We ran HSE06@PBE calculations in GPAW for 16 crystals that contain phosphorus, and the table shows the resulting band gaps. Before these calculations, the crystal structures had been relaxed with r2SCAN. Keep in mind that the mean atomic mass comes from the chemical formula, not from the calculations.

```
crystal     structure  mean atomic mass (u)  band gap (eV)
HgP4         P4_12_12                 64.90            0.9
Na3P         P6_3/mmc                 24.99            1.2
MgBe2P2         P-3m1                 20.86            1.3
Li3P         P6_3/mmc                 12.95            1.3
Zn6P3I2Br        P31m                 68.24            1.4
ZnP4         P4_12_12                 37.86            1.6
Cd2P3I           C2/c                 74.11            1.7
Al6As5P            Pm                 47.29            2.0
Al2Ga3InP6         Cm                 46.98            2.1
AlInP2          P-4m2                 50.94            2.1
Ga4InP5            Cm                 54.86            2.2
AlGa4P5          Imm2                 46.07            2.3
Al4GaP5          Imm2                 33.25            2.3
Cs3P2BrCl8       C2/m                 58.87            2.9
B6P              R-3m                 13.69            3.2
Ba3AsPO8          R3m                 49.68            6.4
```

At the upper end of the band gap range is Ba3AsPO8, with 6.4 eV. At the lower end is HgP4, with 0.9 eV. Knowing the band gap of a crystal here tells you little about its mean atomic mass.